**Calculated density of states near the Fermi level, density and mean nearest-neighbour distance of crystals that contain selenium**

We calculated the density of states near the Fermi level, density and mean nearest-neighbour distance of 8 crystals that contain selenium with LDA, using Quantum ESPRESSO, and collected the results in this table. Unlike the other columns, the mean atomic mass is simply worked out from each formula.

| crystal | structure | mean atomic mass (u) | DOS within 0.2 eV of the Fermi level (states/eV per atom) | density (g/cm³) | mean nearest-neighbour distance (Å) |
|---|---|---|---|---|---|
| Re2Te2SeS | P3m1 | 123.11 | 0.77 | 10.069 | 2.5230 |
| NbWTe2Se2 | P-6m2 | 114.98 | 0.53 | 8.621 | 2.6407 |
| Pt2TeSeS2 | Cm | 110.14 | 0.24 | 9.577 | 2.4500 |
| ReSeS | R3m | 99.08 | 0.65 | 9.351 | 2.4159 |
| TaSeS | P-6m2 | 97.33 | 0.79 | 8.240 | 2.5075 |
| Nb2Se5 | I4/mmm | 82.95 | 0.53 | 3.606 | 2.4136 |
| TiSe2 | CdI2 type | 68.60 | 0.32 | 5.759 | 2.5120 |
| Li2SeO | P6_3mc | 27.21 | 0.24 | 3.625 | 2.1007 |

Re2Te2SeS comes out on top for density with 10.069 g/cm³, while Nb2Se5 sits at the bottom with 3.606 g/cm³. In most cases, the crystals with a higher density also show a higher mean atomic mass. Pt2TeSeS2 doesn't follow this tendency: its density is higher than that of NbWTe2Se2 (9.577 g/cm³ against 8.621 g/cm³), yet its mean atomic mass is lower (110.14 u against 114.98 u). Why is NbWTe2Se2 less dense than Pt2TeSeS2 when its atoms are heavier? Its volume per atom is 22.1 Å³, against 19.1 Å³ for Pt2TeSeS2. Density is mean atomic mass divided by that volume, so the larger volume decides it. Nb2Se5 and Li2SeO nearly match in density (3.606 g/cm³ and 3.625 g/cm³), while their values of mean atomic mass, 82.95 u and 27.21 u, are clearly apart.